## Comparing mean nearest-neighbour distance and formation energy across crystals that contain rhenium

The table below lists the mean nearest-neighbour distance and formation energy of 14 crystals that contain rhenium, all calculated with PBE+D3(BJ) in VASP.

| crystal | mean nearest-neighbour distance (Å) | formation energy (eV/atom) |
|---|---|---|
| Re3WSe2S6 (P3m1) | 2.416 | −0.429 |
| ReWTeSeS2 (Pm) | 2.470 | −0.396 |
| NbReMo2S8 (Pm) | 2.397 | −0.994 |
| HfReSe4 (P2/m) | 2.569 | −0.662 |
| Re4TeSe4S3 (Cm) | 2.453 | −0.257 |
| ReW3Se2S6 (Cm) | 2.424 | −0.713 |
| Re4Se5S3 (Cm) | 2.438 | −0.311 |
| Re2TeSe3 (Pmn2_1) | 2.554 | −0.011 |
| ReMoSeS3 (P-6m2) | 2.418 | −0.629 |
| ReWMo2S8 (Pm) | 2.398 | −0.833 |
| NbRe3Se2S6 (P3m1) | 2.427 | −0.522 |
| ReW2MoS8 (P-6m2) | 2.403 | −0.814 |
| TaReSn2S8 (Pmm2) | 2.460 | −0.467 |
| ReMoSeS3 (Pmn2_1) | 2.407 | −0.626 |

HfReSe4 comes out with the largest mean nearest-neighbour distance in the table, 2.569 Å, while NbReMo2S8 has the smallest, 2.397 Å. Most of the time, the crystals whose mean nearest-neighbour distance is larger are also the ones whose formation energy is higher. This does not hold for HfReSe4 and Re3WSe2S6, though: the mean nearest-neighbour distance of HfReSe4 is larger (2.569 Å compared with 2.416 Å), yet its formation energy is lower than that of Re3WSe2S6 (−0.662 eV/atom compared with −0.429 eV/atom).